Computed with MACE-MPA-0 (MACE): elastic constant C12, elastic constant C11 and Debye temperature for 9 crystals of space group I-42d.

<table>
<tr><th>crystal</th><th>C12 (GPa)</th><th>C11 (GPa)</th><th>elastic Debye temperature (K)</th></tr>
<tr><td>ZnCl2</td><td>0.9</td><td>13.0</td><td>144.7</td></tr>
<tr><td>MgCdTe2</td><td>27.9</td><td>42.1</td><td>163.8</td></tr>
<tr><td>CdSnAs2</td><td>43.7</td><td>61.6</td><td>177.4</td></tr>
<tr><td>MgSnAs2</td><td>47.6</td><td>68.6</td><td>213.8</td></tr>
<tr><td>MgGeAs2</td><td>52.9</td><td>80.7</td><td>253.5</td></tr>
<tr><td>MgSiAs2</td><td>62.7</td><td>104.9</td><td>311.1</td></tr>
<tr><td>Si2SnC</td><td>87.4</td><td>104.8</td><td>259.0</td></tr>
<tr><td>Zn2GeO4</td><td>98.7</td><td>141.9</td><td>398.1</td></tr>
<tr><td>MgGeN2</td><td>106.4</td><td>221.9</td><td>620.3</td></tr>
</table>

MgGeN2 tops the table in Debye temperature with 620.3 K, while ZnCl2 sits at the bottom with 144.7 K. Sorted by the elastic constant C11, the crystals come out in exactly the same order as sorted by the Debye temperature, with no exceptions. The Debye temperature drops steadily down the group: MgSiAs2 311.1 K, MgGeAs2 253.5 K, MgSnAs2 213.8 K. For the 3 entries that contain germanium, the Debye temperature averages 424.0 K. The remaining ones average 211.6 K.